# Gallium-doped crystals: distance to the site's neighbours, change in volume per atom and substitution energy

Here we look at 9 gallium-doped crystals. Their distance to the site's neighbours, change in volume per atom and substitution energy were calculated with PBEsol, using Quantum ESPRESSO 7.5, and are collected in the table.

```
crystal    crystal structure                      defect  mean distance to neighbours (Å)  change in volume (%)  substitution energy (eV)
MgO                rock salt  Ga-doped, cell of 32 atoms                            2.177                   2.1                     4.506
YSc2N3                  Immm  Ga-doped, cell of 30 atoms                            2.306                  -0.6                     4.401
AlCoO3                   R-3  Ga-doped, cell of 40 atoms                            1.981                   0.8                     2.946
HfTiSi2C4               P3m1  Ga-doped, cell of 32 atoms                            2.065                   1.1                     2.039
MgZn2S3                  R3m  Ga-doped, cell of 24 atoms                            2.444                   2.0                     1.482
Al3Pt2                 P-3m1  Ga-doped, cell of 30 atoms                            2.806                   0.1                     0.606
InPt3             Cu3Au type  Ga-doped, cell of 32 atoms                            2.773                  -0.9                    -0.195
AlInAs2                P-4m2  Ga-doped, cell of 32 atoms                            2.469                  -1.3                    -0.224
InAlN2                  P3m1  Ga-doped, cell of 36 atoms                            1.943                  -1.9                    -1.590
```

Knowing the substitution energy of a crystal here tells us little about its distance to the site's neighbours. Of the crystals in the table, Ga-doped Al3Pt2 has the largest distance to the site's neighbours, 2.806 Å, and Ga-doped InAlN2 the smallest, 1.943 Å.